Computed band gap, density of states near the Fermi level, formation energy and mean nearest-neighbour distance, crystals that contain tellurium

Below are 6 crystals that contain tellurium with their band gap, density of states near the Fermi level, formation energy and mean nearest-neighbour distance, all calculated with PBE+D3 using CP2K.

```json
[
  {"crystal": "GaAuTe2", "structure": "R-3m", "band gap (eV)": 0.0, "DOS within 0.2 eV of the Fermi level (states/eV per atom)": 0.501, "formation energy (eV/atom)": -0.15, "mean nearest-neighbour distance (Å)": 2.8969},
  {"crystal": "GeTe2", "structure": "P4_2/nmc", "band gap (eV)": 0.0, "DOS within 0.2 eV of the Fermi level (states/eV per atom)": 0.458, "formation energy (eV/atom)": 0.03, "mean nearest-neighbour distance (Å)": 2.6941},
  {"crystal": "GaAuTeSe", "structure": "P-6m2", "band gap (eV)": 0.0, "DOS within 0.2 eV of the Fermi level (states/eV per atom)": 0.435, "formation energy (eV/atom)": -0.04, "mean nearest-neighbour distance (Å)": 2.5309},
  {"crystal": "AlCuTe2", "structure": "Amm2", "band gap (eV)": 0.0, "DOS within 0.2 eV of the Fermi level (states/eV per atom)": 0.247, "formation energy (eV/atom)": -0.07, "mean nearest-neighbour distance (Å)": 2.7132},
  {"crystal": "Sn2TeSeS2", "structure": "P3m1", "band gap (eV)": 0.0, "DOS within 0.2 eV of the Fermi level (states/eV per atom)": 0.241, "formation energy (eV/atom)": -0.28, "mean nearest-neighbour distance (Å)": 2.7204},
  {"crystal": "AlAgTe2", "structure": "Amm2", "band gap (eV)": 0.0, "DOS within 0.2 eV of the Fermi level (states/eV per atom)": 0.241, "formation energy (eV/atom)": -0.13, "mean nearest-neighbour distance (Å)": 2.7775}
]
```

Where the mean nearest-neighbour distance is larger, the formation energy tends to be lower. An exception: GaAuTe2 has a larger mean nearest-neighbour distance than Sn2TeSeS2 (2.8969 Å against 2.7204 Å), and still its formation energy of −0.15 eV/atom is higher than that of Sn2TeSeS2, −0.28 eV/atom. The mean nearest-neighbour distance of AlCuTe2, 2.7132 Å, is close to that of Sn2TeSeS2, 2.7204 Å. The formation energy is not: −0.07 eV/atom for AlCuTe2, −0.28 eV/atom for Sn2TeSeS2. The mean nearest-neighbour distance ranges from 2.5309 Å for GaAuTeSe to 2.8969 Å for GaAuTe2.

Band gaps from PBE+D3 usually fall below measured ones.